## Calculated mean nearest-neighbour distance and band gap of crystals with the cubic perovskite structure

Here we look at 8 crystals with the cubic perovskite structure. Their mean nearest-neighbour distance and band gap, as listed below, are results of calculations with PBEsol+U, performed in VASP. The mean atomic mass is included for comparison. It is fixed by the formula and is not a computed result.

```
crystal  mean nearest-neighbour distance (Å)  mean atomic mass (u)  band gap (eV)
BaSnO3                                 2.238                  60.8           0.71
LuVO3                                  2.026                  54.8           0.00
CsZnF3                                 2.254                  51.1           4.53
LaVO3                                  2.079                  47.6           0.00
SrMoO3                                 2.147                  46.3           0.00
CsMgF3                                 2.260                  42.8           6.88
SrTiO3                                 2.124                  36.7           2.15
CaTiO3                                 2.096                  27.2           2.21
```

The table suggests a connection between band gap and mean nearest-neighbour distance. Crystals with a larger band gap usually show a larger mean nearest-neighbour distance as well. Not every crystal fits this picture. For CaTiO3 the band gap is 2.21 eV, which is larger than the 0.71 eV of BaSnO3, but for BaSnO3 the mean nearest-neighbour distance is 2.238 Å, and that of CaTiO3, 2.096 Å, is smaller.